### Density of states near the Fermi level and mean nearest-neighbour distance computed for crystals of three elements

For 15 crystals of three elements we calculated the density of states near the Fermi level and mean nearest-neighbour distance with r2SCAN-L, using VASP, and the results are collected in the table below.

```
crystal	structure	DOS within 0.2 eV of the Fermi level (states/eV per atom)	mean nearest-neighbour distance (Å)
Al3Ni2Rh	P4/mmm	0.39	2.508
SrSnS3	cubic perovskite	0.42	2.708
CaNiO2	P4/mmm	0.52	2.031
Ti2AlW	P4_2/mmc	1.47	2.563
CaCu2Sn2	Cmcm	0.35	2.747
Ta2AlW	P4_2/mmc	1.22	2.627
Sc3GaO	Pm-3m	0.63	2.349
HfTaC2	R-3m	0.28	2.261
Ta2WMo3	P4/mmm	0.48	2.769
Ti2NbGe6	C222	0.36	2.672
In2Cu3Ag	P3m1	0.34	2.668
Y3Mg2In	P-3m1	0.87	3.202
Al3Cu2Rh	P4/mmm	0.35	2.574
Y3Mg2Al	P-3m1	0.92	3.187
GeSnP2	I-42d	0.18	2.463
```

The mean nearest-neighbour distance is largest for Y3Mg2In (3.202 Å) and smallest for CaNiO2 (2.031 Å). We see no clear connection between the mean nearest-neighbour distance and the density of states near the Fermi level among these crystals. Ti2AlW and Al3Cu2Rh differ little in mean nearest-neighbour distance, at 2.563 Å and 2.574 Å, but clearly in density of states near the Fermi level, at 1.47 states/eV per atom and 0.35 states/eV per atom.